# Worked example: bulk modulus, density and lattice parameter a of crystals with the cubic Laves structure

In this exercise we look at 10 crystals with the cubic Laves structure. For each one, the bulk modulus, density and lattice parameter a were calculated with r2SCAN, using GPAW 26.7.0.

```
crystal	bulk modulus (GPa)	density (g/cm³)	a (Å)
RbBi2	31.2	7.46	9.641
KBi2	32.2	6.99	9.540
KSb2	35.8	4.87	9.170
LaAl2	70.8	4.77	8.131
SrPd2	90.9	8.18	7.873
BaRh2	103.7	9.19	7.917
ZrZn2	113.2	7.44	7.345
HfZn2	121.3	10.60	7.290
HfAl2	128.8	7.50	7.439
CdPd2	136.6	10.45	7.450
```

If we sort by bulk modulus, CdPd2 comes out on top with 136.6 GPa and RbBi2 ends up last with 31.2 GPa. As a rule, a larger lattice parameter a tends to come with a lower bulk modulus in this table, though not in every case. A departure from this is found for CdPd2 and ZrZn2. Although the lattice parameter a of CdPd2 is larger (7.450 Å versus 7.345 Å), its bulk modulus is higher (136.6 GPa versus 113.2 GPa).